Here we compare 15 films that contain palladium by their surface energy and mean nearest-neighbour distance. The values are not measured but calculated, with MACE-MPA-0 in MACE.

| crystal | crystal structure | film | surface energy (J/m²) | mean nearest-neighbour distance (Å) |
|---|---|---|---|---|
| Sr2PdO3(001) | Immm | 19.1 Å | 0.647 | 2.20 |
| LiPd2Sb(110) | Heusler | 4.5 Å | 0.678 | 2.67 |
| CeGa2Pd2(100) | P4/nmm | 8.4 Å | 1.019 | 2.64 |
| FePd3(111) | Cu3Au type | 9.0 Å | 1.407 | 2.69 |
| Pd5PtSi3(010) | Amm2 | 11.1 Å | 1.417 | 2.44 |
| Ti2Pd3(001) | Cmcm | 9.1 Å | 1.425 | 2.62 |
| PdPtSi2(100) | Pmn2_1 | 7.2 Å | 1.431 | 2.41 |
| PdSi(100) | Pnma | 16.6 Å | 1.488 | 2.45 |
| AlPd8(001) | I4/mmm | 7.7 Å | 1.553 | 2.69 |
| PdRuGe2(010) | Pmn2_1 | 17.4 Å | 1.565 | 2.50 |
| Ni3Pd2(001) | Immm | 13.5 Å | 1.611 | 2.51 |
| CoPd(11-20) | R-3m | 9.2 Å | 1.671 | 2.52 |
| Pd3Pt2(001) | Immm | 7.0 Å | 1.675 | 2.74 |
| NiPd(11-20) | R-3m | 6.7 Å | 1.690 | 2.52 |
| HfPdSi(010) | Pnma | 9.7 Å | 2.119 | 2.54 |

In this table, surface energy and mean nearest-neighbour distance show no clear relation to each other.